### Table of volume per atom, density and formation energy for crystals of space group Cmmm that contain copper

What follows is a table of volume per atom, density and formation energy for 13 crystals of space group Cmmm that contain copper, computed with GPAW 26.7.0 at the PBEsol level. The mean atomic mass in the table is not a result of the calculations but follows directly from the chemical formula.

| crystal | mean atomic mass (u) | volume per atom (Å³) | density (g/cm³) | formation energy (eV/atom) |
|---|---|---|---|---|
| AlCuF4 | 28 | 12.105 | 3.807 | -2.51 |
| GaCuF4 | 35 | 12.498 | 4.634 | -1.96 |
| InCuF4 | 42 | 13.712 | 5.134 | -1.89 |
| CuSbF4 | 44 | 14.738 | 4.907 | -1.66 |
| NiCuCl4 | 44 | 18.713 | 3.905 | -0.58 |
| Y2MgNiCu | 65 | 20.167 | 5.341 | -0.32 |
| Al4NiCu | 38 | 15.411 | 4.133 | -0.22 |
| CaZn2Cu3 | 60 | 15.429 | 6.484 | -0.19 |
| Al7Cu | 32 | 15.523 | 3.375 | -0.02 |
| NiCu | 61 | 10.912 | 9.301 | 0.07 |
| Cu3Ag | 75 | 12.872 | 9.627 | 0.09 |
| CoCu3 | 62 | 11.141 | 9.300 | 0.13 |
| Cu3Ru | 73 | 12.061 | 10.041 | 0.19 |

Looking at the mean atomic mass and the formation energy side by side, the two tend to increase together: a higher mean atomic mass mostly comes with a higher formation energy. Set against Al7Cu, CuSbF4 breaks the pattern: with 44 u its mean atomic mass is higher than the 32 u of Al7Cu, but with -1.66 eV/atom its formation energy is lower than the -0.02 eV/atom of Al7Cu. The formation energy increases throughout the series AlCuF4 -2.51 eV/atom, GaCuF4 -1.96 eV/atom, InCuF4 -1.89 eV/atom, in which only one element changes, going down its group.